The following table contains the maximum atomic spin moment, mean nearest-neighbour distance and density of 11 crystals that contain cobalt. All values are calculated, using PBE in VASP.

```
crystal	structure	max. spin moment of an atom (μB)	mean nearest-neighbour distance (Å)	density (g/cm³)
Fe7Co3NiPd3	P4mm	2.971	2.536	8.973
Fe2CoNi3Pt2	C2/m	2.928	2.584	12.195
NdCoO3	cubic perovskite	2.917	2.054	7.643
FeCo2Ni	I4/mmm	2.602	2.497	8.697
Co2SiO4	spinel	2.593	1.788	5.138
HfCoO3	R3c	2.455	2.041	8.212
BaCoSnSe4	I-4	2.203	2.592	4.843
CoAg	P-3m1	1.738	2.563	9.567
Co5Cu3	P-6m2	1.658	2.478	8.940
Cr3Co3Bi2	P-6m2	0.894	2.472	10.169
Co2Cu3AgSn2	Amm2	0.874	2.627	9.224
```

No clear relation between the mean nearest-neighbour distance and the maximum atomic spin moment is apparent in this table. Of the crystals in the table, Fe7Co3NiPd3 has the largest maximum atomic spin moment (2.971 μB) and Co2Cu3AgSn2 the smallest (0.874 μB). Averaged over the 3 crystals that contain iron, the maximum atomic spin moment is 2.834 μB. For the others the average is 1.916 μB. With PBE, the calculated volumes are usually somewhat larger than measured, and the densities therefore somewhat smaller. Not all of the crystals considered need be obtainable in practice. Calculations of this kind do not decide the matter, and some exist only on paper.